I calculated the defect formation energy and maximum shift of a host atom of 11 carbon vacancies with MACE-MPA-0 in MACE 0.3.16 and list the results in the table below.

| crystal | crystal structure | defect | defect formation energy (eV) | max. shift of a host atom (Å) |
|---|---|---|---|---|
| NbC | I4/mmm | C vacancy, −0.8% biaxial strain in the (001) plane, cell of 31 atoms | -1.326 | 0.12 |
| Ge3C | P3m1 | C vacancy, cell of 35 atoms | 0.214 | 1.58 |
| Hf3W3C5 | Cm | C vacancy (site 2 of 3), cell of 32 atoms | 1.230 | 0.07 |
| ZrHf3C4 | Cmmm | C vacancy (next to 4 Hf and 2 Zr), cell of 31 atoms | 1.265 | 0.11 |
| GeC | P3m1 | C vacancy (site 3 of 5), cell of 29 atoms | 1.390 | 0.10 |
| HfC | I4/mmm | C vacancy, −0.8% biaxial strain in the (001) plane, cell of 31 atoms | 1.476 | 0.10 |
| Zr4Hf4C3N5 | Cm | C vacancy (next to 3 Hf and 3 Zr), cell of 31 atoms | 1.923 | 0.10 |
| Ti7WC4 | R3m | C vacancy (next to 5 Ti and 1 W), cell of 23 atoms | 2.484 | 0.10 |
| Ti2C | Fd-3m | C vacancy, cell of 23 atoms | 2.613 | 0.06 |
| TiTaAlC | P-3m1 | C vacancy (next to 6 Ti), cell of 31 atoms | 3.006 | 0.05 |
| Hf2InC | P6_3/mmc | C vacancy, cell of 31 atoms | 3.225 | 0.04 |

The maximum shift of a host atom ranges from 0.04 Å for the C vacancy in Hf2InC to 1.58 Å for the C vacancy in Ge3C. In general, the maximum shift of a host atom is smaller where the defect formation energy is higher, although the trend is not strict. Compare the C vacancy in HfC and the C vacancy in Hf3W3C5. The defect formation energy of the C vacancy in HfC is higher (1.476 eV against 1.230 eV), but its maximum shift of a host atom is larger (0.10 Å against 0.07 Å), contrary to the tendency. I consider neutral defects only, with energies taken relative to the pure elements as the reservoirs for exchanged atoms.